## Results for crystals of space group C2/m: minimum direct gaps

For 6 crystals of space group C2/m, the minimum direct gaps were calculated with LAK, using VASP 6.6.1. The results are given in the table below. Structural relaxation was done in advance with PBE, and these calculations start from the relaxed structures. The mean atomic mass in the table is not a result of the calculations. It follows directly from the formula.

```
crystal,mean atomic mass (u),minimum direct gap (eV)
Pb6SeS5,123.54,1.1
Li2P3,21.36,1.4
In2O3,55.53,1.6
Ga2O3,37.49,2.9
TiO2,26.62,3.5
Al2O3,20.39,5.9
```

The mean atomic mass and the minimum direct gap mostly move in opposite directions. A crystal with a higher mean atomic mass usually has a smaller minimum direct gap. Compare Ga2O3 and Li2P3: the mean atomic mass is higher for Ga2O3 (37.49 u as opposed to 21.36 u), yet the minimum direct gap of Ga2O3 is larger, at 2.9 eV against 1.4 eV.